This screening covers 14 point defects in crystals that contain aluminium. For each crystal, the density of states near the Fermi level and defect formation energy were computed at the PBE level using SIESTA.

```
crystal      crystal structure                                                                        defect  DOS within 0.4 eV of the Fermi level (states/eV per atom)  defect formation energy (eV)
TiNbAl6                   C2/m                    Al vacancy (next to 8 Al, 1 Nb and 3 Ti), cell of 23 atoms                                                      0.496                           2.7
Sr5Al9                    R-3m                                   Sr vacancy (18-fold site), cell of 27 atoms                                                      0.488                           2.1
Al4CuRh                   I422                                                  Cu vacancy, cell of 23 atoms                                                      0.437                           1.1
Al4Ni                     R-3m                                                  Ni vacancy, cell of 34 atoms                                                      0.393                           0.5
Al6NiRh2Ru3               Immm                                   Ru vacancy (14-fold site), cell of 23 atoms                                                      0.318                           1.6
Al4Cu3                    C2/m                                              B interstitial, cell of 36 atoms                                                      0.317                           0.7
TiAl6W                    C2/m                                              H interstitial, cell of 25 atoms                                                      0.315                           0.5
AlCu3                   P4/mmm                             Al-on-Cu antisite (site 2 of 2), cell of 32 atoms                                                      0.282                          -0.2
AlCuPt2                   Pmmm           Cu vacancy, +1% biaxial strain in the (100) plane, cell of 31 atoms                                                      0.270                           1.4
ZrAlB4                    Pmmm                                           Zr-on-Al antisite, cell of 24 atoms                                                      0.171                          -3.0
NaAlSi                    Cmme      Na interstitial, −1% biaxial strain in the (110) plane, cell of 25 atoms                                                      0.160                           1.2
Be4AlCu                   Imm2  Be-on-Al antisite, −4.5% biaxial strain in the (110) plane, cell of 36 atoms                                                      0.154                          -0.1
AlGaAsN                   P3m1                                           Al-on-Ga antisite, cell of 36 atoms                                                      0.102                          -0.8
Al2GaAs2N                 Imm2                                           Al-on-Ga antisite, cell of 30 atoms                                                      0.042                          -0.9
```

The density of states near the Fermi level of the Al vacancy in TiNbAl6 is the highest in this set, at 0.496 states/eV per atom. At the other end, the Al-on-Ga antisite in Al2GaAs2N has a density of states near the Fermi level of 0.042 states/eV per atom. Sorting by defect formation energy roughly sorts the crystals by density of states near the Fermi level as well. Where the defect formation energy is higher, the density of states near the Fermi level is usually higher. An example against the trend is the Cu vacancy in AlCuPt2. Its defect formation energy of 1.4 eV exceeds the 0.5 eV of the Ni vacancy in Al4Ni. Its density of states near the Fermi level of 0.270 states/eV per atom is nonetheless lower than that of the Ni vacancy in Al4Ni, which is 0.393 states/eV per atom. All defects are neutral. Their energies refer to atoms exchanged with the pure elements.